The table lists shear modulus, mean nearest-neighbour distance, elastic constant C11 and Debye temperature for 11 crystals of space group P-6m2. All values were calculated with PET-OMat-S in UPET 0.3.1.

\begin{tabular}{lrrrr}
\hline
crystal & shear modulus (GPa) & mean nearest-neighbour distance (Å) & C11 (GPa) & elastic Debye temperature (K) \\
\hline
NbW2CN2 & 222.8 & 2.2050 & 644 & 620.8 \\
ZrNi6Si4 & 77.9 & 2.3225 & 273 & 487.6 \\
TiCo6Si3Ge3 & 114.3 & 2.3797 & 315 & 566.1 \\
Co6NiIr & 95.9 & 2.4889 & 313 & 434.4 \\
Al6NiRu & 45.4 & 2.4937 & 200 & 433.3 \\
Ni2CuPt & 72.7 & 2.5480 & 322 & 347.4 \\
Fe12SnPbBi2 & 42.2 & 2.5543 & 117 & 279.6 \\
LaAlGa & 48.3 & 2.8088 & 141 & 341.1 \\
SrAlSn & 27.0 & 2.9627 & 107 & 265.9 \\
Hf7V & 47.5 & 3.0114 & 160 & 232.8 \\
RbKSr6 & 4.3 & 4.2872 & 14 & 117.0 \\
\hline
\end{tabular}

The elastic constant C11 follows the shear modulus in most cases. A higher shear modulus tends to mean a higher elastic constant C11. Co6NiIr goes against this: its shear modulus is higher than that of Ni2CuPt (95.9 GPa against 72.7 GPa), yet its elastic constant C11 is lower (313 GPa against 322 GPa). NbW2CN2 has the highest elastic constant C11 in the table, 644 GPa. RbKSr6 has the lowest elastic constant C11, 14 GPa.